The table below lists the bulk modulus and minimum optical phonon frequency of 10 crystals that contain antimony, all calculated with r2SCAN+rVV10 in VASP.

| crystal | structure | bulk modulus (GPa) | min. optical phonon at Γ (cm⁻¹) |
|---|---|---|---|
| TaFeSb | half-Heusler | 194.2 | 184.39 |
| AlGa2SbAs2 | P3m1 | 67.1 | 33.81 |
| InAlSb2 | P-4m2 | 51.7 | 49.56 |
| Al3SbAs2 | I-4m2 | 70.6 | 75.09 |
| Al2In2SbP3 | Pm | 69.9 | 22.19 |
| AlGa2SbP2 | P3m1 | 75.5 | 41.77 |
| AlGaSbP | Pmm2 | 70.0 | 57.96 |
| InBSbP | R3m | 79.8 | 66.21 |
| GaIn3Sb4 | P-43m | 46.7 | 40.40 |
| NiSb2O6 | P-31m | 158.4 | 110.16 |

Where the minimum optical phonon frequency is higher, the bulk modulus is usually higher too. InAlSb2 and Al2In2SbP3 do not fit the pattern. The minimum optical phonon frequency of InAlSb2, 49.56 cm⁻¹, is higher than that of Al2In2SbP3, 22.19 cm⁻¹, but its bulk modulus is lower: 51.7 GPa versus 69.9 GPa. Splitting the table helps: the 6 entries that contain aluminium average 67.5 GPa in bulk modulus, the remaining ones 119.8 GPa.